For 8 crystals that contain bismuth, the table gives the density, Young's modulus and elastic constant C11 that PET-OMat-S+D3(BJ) calculations in UPET yield.

```
crystal,structure,density (g/cm³),Young's modulus (GPa),C11 (GPa)
BiSbI6,R3,5.50,17.63,25.5
InBiS3,R3m,5.89,43.48,85.4
PbBi6S10,R-3m,6.81,51.32,83.3
Ga5InBi3As3,P3m1,6.39,58.83,80.6
CaMg2BiP,P3m1,4.40,76.50,90.1
BiSbSeS2,R3m,6.16,46.99,81.7
Bi2TeSeS,R3m,7.52,46.63,72.5
BiSb3S6,R3m,5.25,49.95,80.3
```

Across the table, the density and the elastic constant C11 vary without any evident connection. The lowest density belongs to CaMg2BiP (4.40 g/cm³), the highest density to Bi2TeSeS (7.52 g/cm³). Splitting the table, we find a mean density of 6.33 g/cm³ for the 5 crystals that contain sulfur and of 5.43 g/cm³ for all others.